Crystals that contain sulfur: calculated minimum direct gaps

The following table summarises calculated minimum direct gaps for 19 crystals that contain sulfur, obtained with HSE06@PBE in GPAW 26.7.0. The geometries were taken from an earlier relaxation with PBE. The column for the mean atomic mass requires no calculation, as its values are determined by the chemical formula alone.

| crystal | mean atomic mass (u) | minimum direct gap (eV) |
|---|---|---|
| MgS (P3m1) | 28.2 | 4.4 |
| Zr2SO3 (Pmm2) | 43.8 | 3.4 |
| LiPS3 (C2/m) | 26.8 | 3.2 |
| SiGeS4 (P2_1) | 38.2 | 3.0 |
| ZnS2 (Pa-3) | 43.2 | 2.8 |
| Y2TeS2 (I4_1md) | 73.9 | 2.8 |
| Mg3Zn3TeSe3S2 (P31m) | 58.1 | 2.6 |
| AlGaS3 (R3c) | 38.6 | 2.4 |
| Bi2SO2 (I4/mmm) | 96.4 | 2.3 |
| Zn3Cd5S8 (Cm) | 63.4 | 2.2 |
| ZrHfGe2S8 (P2) | 56.0 | 2.1 |
| Zr3HfS8 (P-42m) | 59.1 | 2.1 |
| Li2CS3 (C2/m) | 20.3 | 1.8 |
| SnS (Pnma) | 75.4 | 1.6 |
| CdS (NiAs type) | 72.2 | 1.4 |
| Cd4Te3S (P-4m2) | 108.1 | 1.2 |
| Cd2TeS (Cm) | 96.1 | 1.1 |
| Zn3Hg3TeSe3S2 (P31m) | 102.2 | 0.9 |
| Pb2SeS (P4mm) | 131.4 | 0.8 |

At 4.4 eV, the minimum direct gap of MgS is largest among these crystals, and at 0.8 eV, that of Pb2SeS is smallest. Sorting the crystals by minimum direct gap reveals a general tendency for the mean atomic mass to be lower where the minimum direct gap is larger. The trend does not hold for every pair. For Y2TeS2 the minimum direct gap is 2.8 eV, larger than the 1.8 eV of Li2CS3, but the mean atomic mass of Y2TeS2 is 73.9 u, which is higher than the 20.3 u found for Li2CS3.